For 9 crystals that contain zirconium, the band gaps were calculated with HSE06 using VASP, and the results are collected in the table below. Before these calculations, all structures were relaxed using PBE+D3(BJ). The mean atomic mass is not a result of the calculations. It follows directly from the chemical formula.

```
crystal,band gap (eV),mean atomic mass (u)
ZrNCl (R-3m),2.779,46.89
ZrHfI8 (P2),2.625,128.49
ZrHfSn3Se5S5 (P3m1),1.109,78.73
ZrSeS (P-3m1),1.090,67.42
ZrHf2Se6 (C2/m),0.805,102.45
ZrPtSe2S2 (P3m1),0.519,84.73
ZrSiSe (P4/nmm),0.000,66.09
ZrVS4 (P-3m1),0.000,45.07
ZrSiTe (P4/nmm),0.000,82.30
```

Knowing the band gap of a crystal in this table tells us little about its mean atomic mass.